The maximum zone-centre phonon frequency without LO shift, shear modulus and volume per atom of crystals of space group R3m that contain carbon

This table gives calculated values of the maximum zone-centre phonon frequency without LO shift, shear modulus and volume per atom for 9 crystals of space group R3m that contain carbon, with every calculation done in UPET 0.3.1 at the PET-MAD-S 1.6 level.

```
crystal,"max. phonon at Γ, no LO shift (cm⁻¹)",shear modulus (GPa),volume per atom (Å³)
HfTi3P3C,496,93.81,14.61
VMoC2,602,47.18,12.14
ZrMoCN,618,120.47,11.33
Ge9C,634,45.43,20.66
HfMoCN,648,121.81,11.08
NbVSiC,652,92.30,12.76
Sc2CS,655,19.21,20.03
TiMoCN,658,128.97,10.02
Si4PbC5,890,127.24,11.85
```

In most cases, the crystals with a larger volume per atom are the ones whose shear modulus is lower, so the two properties tend to change in opposite directions. One exception can be seen when comparing HfTi3P3C with VMoC2. Although HfTi3P3C has the larger volume per atom (14.61 Å³ against 12.14 Å³), its shear modulus of 93.81 GPa is higher than that of VMoC2, which is 47.18 GPa. If the table is split into the 3 crystals that contain nitrogen and the others, the mean shear modulus is 123.75 GPa for the first group and 70.86 GPa for the second.